Crystals of space group R3m: elastic constant C11 and elastic constant C33

This entry records elastic constant C11 and elastic constant C33 for 10 crystals of space group R3m. None of the values are measured: each comes from a SevenNet-l3i5 calculation in SevenNet. Not all of these crystals need exist outside calculations. Some are purely hypothetical, and these results say nothing about whether they can be made.

```
crystal,C11 (GPa),C33 (GPa)
Ti2NbCr2N5,388.27,321.42
Y2Sc2InN5,324.32,322.43
Ga3In2N5,257.35,299.29
Al3Ga2Sb2P3,108.50,113.59
Al4Sb2AsP,90.81,105.35
Al4GaSb3P2,89.87,101.22
Zn3Cd2Te2S3,67.40,92.18
GaCdBiTe,52.54,57.98
SnPbTeS,48.83,53.88
SnPb3,25.06,41.99
```

Where the elastic constant C11 is higher, the elastic constant C33 is mostly higher as well, though not in every case. Compare Ti2NbCr2N5 and Y2Sc2InN5. Although Ti2NbCr2N5 has the higher elastic constant C11 (388.27 GPa, with 324.32 GPa for Y2Sc2InN5), its elastic constant C33 is lower, at 321.42 GPa against 322.43 GPa. For elastic constant C11, the extremes are Ti2NbCr2N5 at 388.27 GPa and SnPb3 at 25.06 GPa, the former being the highest and the latter the lowest in the set.